## Computed band gaps for crystals that contain zirconium

For 9 crystals that contain zirconium, the table gives the band gaps as obtained from WC calculations carried out with FLEUR. The crystal structures used here had been relaxed beforehand with r2SCAN. No calculation enters the mean atomic mass. It follows from the formula of each crystal.

```
crystal       structure  mean atomic mass (u)  band gap (eV)
Zr2HfTiO8         I-42m                    45           3.41
ZrO2           P4_2/nmc                    41           3.99
ZrInNi2        P6_3/mmc                    81           0.00
ZrCuGe2          P4/nmm                    75           0.00
ZrC         zinc blende                    52           0.44
ZrInAu     half-Heusler                   134           0.46
ZrHfSi2          P4/mmm                    81           0.00
CaZr2PbO6          Cmmm                    53           2.88
SrZr2PbO6        P4/mmm                    57           3.05
```

Averaged over the 4 crystals that contain oxygen, the band gap is 3.33 eV. For the remaining crystals the mean is 0.18 eV. Crystals with a larger band gap tend to have a lower mean atomic mass, although the trend is not without exceptions. An exception is found in ZrInAu and ZrCuGe2, where the crystal with the larger band gap, ZrInAu (0.46 eV against 0.00 eV), has the higher mean atomic mass, 134 u against 75 u. We should keep in mind that WC usually gives band gaps smaller than the measured values.